Each of the 13 single layers that contain sulfur below appears with its band gap and mean nearest-neighbour distance, computed with PBE in VASP.

```
crystal       band gap (eV)  mean nearest-neighbour distance (Å)
In2S3                 1.118                                2.602
HfPtS4                0.925                                2.451
Sc2TeSeS              1.054                                2.663
Bi2S2O                1.016                                2.520
TiTa4S10              0.000                                2.461
Ta4SeS                0.000                                2.678
Ta2Rh2TeS7            0.440                                2.415
ZnIn2S4               0.000                                2.438
Mg2SiSe6S             1.387                                2.407
In4TeS5               0.000                                2.627
W2TeS3                1.548                                2.468
Bi2Sb2Te4SeS          0.875                                2.932
P2Te2S                0.705                                2.659
```

With almost equal mean nearest-neighbour distance, 2.451 Å for HfPtS4 and 2.468 Å for W2TeS3, the two differ clearly in band gap: 0.925 eV against 1.548 eV. Between mean nearest-neighbour distance and band gap, the table shows no evident trend. A mean band gap of 0.147 eV holds for the 3 crystals that contain tantalum, against 0.863 eV for all others.